## Density of states near the Fermi level and net spin moment per atom of films that contain copper

The calculations cover 7 films that contain copper. They were run with LDA in GPAW. The table collects the resulting density of states near the Fermi level and net spin moment per atom. The crystal structures were relaxed beforehand with PBE.

```
crystal       crystal structure                     film  DOS within 0.2 eV of the Fermi level (states/eV per atom)  net moment per atom (μB)
YZr2Cu3(110)                  –   7 Å, Zr at the surface                                                      1.480                     0.000
CoCuAu(0001)                  –  13 Å, Au at the surface                                                      0.991                     0.548
Co9Cu(010)                 Amm2                   12.5 Å                                                      0.978                     1.486
CoCu2(0001)                   –  13 Å, Cu at the surface                                                      0.960                     0.520
CoCuAg(0001)                  –  13 Å, Ag at the surface                                                      0.907                     0.542
MgCoCu(0001)                  –  13 Å, Mg at the surface                                                      0.852                     0.414
FeCu3(110)               P4/mmm                    7.2 Å                                                      0.625                     0.676
```

For these crystals, the density of states near the Fermi level and the net spin moment per atom appear unrelated. Compare CoCuAu(0001) with Co9Cu(010). The density of states near the Fermi level is almost equal, 0.991 states/eV per atom against 0.978 states/eV per atom. The net spin moment per atom, however, is 0.548 μB against 1.486 μB.